For 11 point defects in crystals that contain cobalt I calculated maximum shift of a host atom and defect formation energy with SevenNet-0. The runs were done in SevenNet, and the results are in the table.

\begin{tabular}{lrrrr}
\hline
crystal & crystal structure & defect & max. shift of a host atom (Å) & defect formation energy (eV) \\
\hline
Cs2ScCoBr6 & P-3m1 & Br vacancy, cell of 29 atoms & 0.34 & 2.74 \\
YGa5Co & P4/mmm & Co interstitial, cell of 29 atoms & 0.28 & 0.19 \\
CoNi3MoSi7 & R3m & Mo-on-Si antisite (site 7 of 7), cell of 36 atoms & 0.26 & -0.45 \\
Zr6Al16Co7 & Fm-3m & Zr-on-Co antisite (site 1 of 2), cell of 29 atoms & 0.21 & 2.03 \\
Co3PdSi4 & R3 & Pd-on-Si antisite (next to 6 Co, 1 Pd and 6 Si), cell of 32 atoms & 0.19 & 0.71 \\
Co4Si3Ge & R3 & Co vacancy (next to 6 Co, 1 Ge and 6 Si), cell of 31 atoms & 0.12 & 1.13 \\
Al6Co2Ni3Ir & I4/mmm & Al-on-Ni antisite (14-fold site), cell of 24 atoms & 0.11 & 0.70 \\
Al4CoNi3 & Im-3m & Ni-on-Al antisite, cell of 32 atoms & 0.09 & 0.87 \\
Al6Co3NiRu2 & Pmmm & Al vacancy (next to 6 Al, 4 Co, 2 Ni and 2 Ru), cell of 23 atoms & 0.09 & 3.38 \\
HfTiCo2Sb2 & R3m & Hf-on-Sb antisite (4-fold site), cell of 24 atoms & 0.07 & 1.59 \\
AlCo2 & P-3m1 & Co vacancy (next to 8 Co), cell of 35 atoms & 0.02 & 1.31 \\
\hline
\end{tabular}

Defect formation energy ranges from -0.45 eV for the Mo-on-Si antisite in CoNi3MoSi7 to 3.38 eV for the Al vacancy in Al6Co3NiRu2. Defect formation energy and maximum shift of a host atom show no clear relation in this table. The defects are neutral, and their energies are for atoms exchanged with the pure elements.